Crystals of space group P4/mmm compared by elastic constant C33, minimum optical phonon frequency and transverse speed of sound

We calculated the elastic constant C33, minimum optical phonon frequency and transverse speed of sound of 7 crystals of space group P4/mmm with PET-OMat-S in UPET 0.3.1, and the results are listed below.

| crystal | C33 (GPa) | min. optical phonon at Γ (cm⁻¹) | transverse speed of sound (km/s) |
|---|---|---|---|
| LaFeSO2 | 217 | -198.02 | 3.101 |
| Ti2PN | 376 | -178.76 | 4.489 |
| Ce2AlFeO6 | 239 | 53.29 | 3.674 |
| NdSn2Pb | 61 | 57.83 | 1.244 |
| VZn2Au | 148 | 64.17 | 1.961 |
| ZnAgPt2 | 185 | 67.78 | 1.774 |
| HfZn2Al | 161 | 117.69 | 2.631 |

As a rule of thumb, the elastic constant C33 tends to be higher where the transverse speed of sound is higher. There are exceptions. VZn2Au goes against this: its transverse speed of sound is higher than that of ZnAgPt2 (1.961 km/s against 1.774 km/s), yet its elastic constant C33 is lower (148 GPa against 185 GPa). The transverse speed of sound ranges from 1.244 km/s for NdSn2Pb up to 4.489 km/s for Ti2PN. A quick reminder about the phonon frequencies listed here: a negative entry marks an imaginary frequency, and that tells us the structure is not stable in this form.